### Calculated volume per atom, Fermi velocity, density and degree of spin polarisation near the Fermi level of crystals of space group P-6m2

For 18 crystals of space group P-6m2, the volume per atom, Fermi velocity, density and degree of spin polarisation near the Fermi level were calculated with PBE using Quantum ESPRESSO, and the values are given below.

| crystal | volume per atom (Å³) | mean Fermi velocity (×10⁵ m/s) | density (g/cm³) | degree of spin polarisation (%) |
|---|---|---|---|---|
| NiCuPt2 | 13.806 | 2.69 | 15.4 | 67.10 |
| FeNi2Pt | 12.611 | 2.96 | 12.1 | 65.36 |
| CrWN2 | 9.486 | 2.40 | 11.5 | 56.73 |
| CoRhRu2 | 13.161 | 4.04 | 11.5 | 2.34 |
| CoRu2Mo | 13.668 | 3.48 | 10.8 | 2.24 |
| Co3Ru | 11.807 | 2.80 | 9.8 | 32.16 |
| Fe2CoPd | 12.725 | 2.26 | 9.0 | 75.00 |
| CoCu3 | 11.630 | 4.31 | 8.9 | 50.48 |
| Mn2CoPd | 13.908 | 3.91 | 8.2 | 20.97 |
| TiCo2Ag | 14.015 | 3.12 | 8.1 | 11.50 |
| AlCo2Ag | 13.402 | 2.02 | 7.8 | 63.17 |
| MnMoN2 | 9.571 | 1.73 | 7.8 | 53.21 |
| AlCo3 | 11.590 | 2.92 | 7.3 | 41.82 |
| Mn2SbAs | 18.134 | 3.88 | 7.0 | 1.31 |
| Mn2CdSb | 21.038 | 3.22 | 6.8 | 40.83 |
| Mn2TeSe | 21.149 | 3.64 | 6.2 | 7.64 |
| CoBC | 7.752 | 1.84 | 5.8 | 87.99 |
| V2SeS | 16.133 | 2.01 | 5.5 | 31.86 |

The lowest degree of spin polarisation near the Fermi level was calculated for Mn2SbAs and the highest for CoBC, with values of 1.31 % and 87.99 % respectively. A tendency is seen for the Fermi velocity to fall as the degree of spin polarisation near the Fermi level rises: a higher degree of spin polarisation near the Fermi level mostly goes with a lower Fermi velocity. Against the trend, a higher degree of spin polarisation near the Fermi level is found for FeNi2Pt than for V2SeS (65.36 % and 31.86 %), whereas the Fermi velocity of FeNi2Pt is higher: 2.96 ×10⁵ m/s, compared with 2.01 ×10⁵ m/s. Among the crystals, 3 contain ruthenium. Their mean degree of spin polarisation near the Fermi level is 12.25 %, against 45.00 % for the remainder.